All values in the table come from PET-OMat-S calculations in UPET 0.3.1, and they cover the change in volume per atom and distance to the site's neighbours of 15 point defects in crystals that contain carbon.

| crystal | crystal structure | defect | change in volume (%) | mean distance to neighbours (Å) |
|---|---|---|---|---|
| SiC | P3m1 | 5% B | 1.170 | 1.94 |
| WSiC2 | P3m1 | N-doped, cell of 32 atoms | -0.875 | 1.95 |
| LaB4C2 | Amm2 | P-doped, cell of 28 atoms | 4.537 | 1.97 |
| Si3C | P3m1 | 8.33% N | 0.008 | 2.03 |
| Si4SnC5 | P3m1 | 20% B | 4.485 | 2.04 |
| SiSnC2 | P3m1 | Ga-doped, cell of 32 atoms | 1.321 | 2.10 |
| ZrNb2CN2 | Immm | Ti-doped, cell of 30 atoms | -1.318 | 2.21 |
| Si4GeC3 | P-43m | Sb-doped, cell of 32 atoms | 2.567 | 2.26 |
| Zr4WC5 | R-3m | Ta-doped, cell of 40 atoms | -0.487 | 2.26 |
| ZrHf2CN2 | I4mm | 25% Ti | -2.309 | 2.26 |
| Hf2NbVC4 | Pmmm | 12.5% N | -0.341 | 2.28 |
| Si2GeC | P-4m2 | As-doped, cell of 32 atoms | 0.065 | 2.36 |
| HfSiC2 | P6_3mc | 6.25% As, +0.8% biaxial strain in the (0001) plane | 2.330 | 2.46 |
| TiMoCS | P-6m2 | 12.5% P | -0.026 | 2.49 |
| Si5Ge5C2 | Pm | Sb-doped, cell of 48 atoms | 5.254 | 2.59 |

The largest change in volume per atom belongs to Sb-doped Si5Ge5C2 (5.254 %), while ZrHf2CN2 with 25% Ti has the smallest (-2.309 %). For these crystals, the distance to the site's neighbours does not follow the change in volume per atom in any obvious way. A mean change in volume per atom of -1.371 % holds for the 3 crystals that contain zirconium, compared with 1.708 % for the others.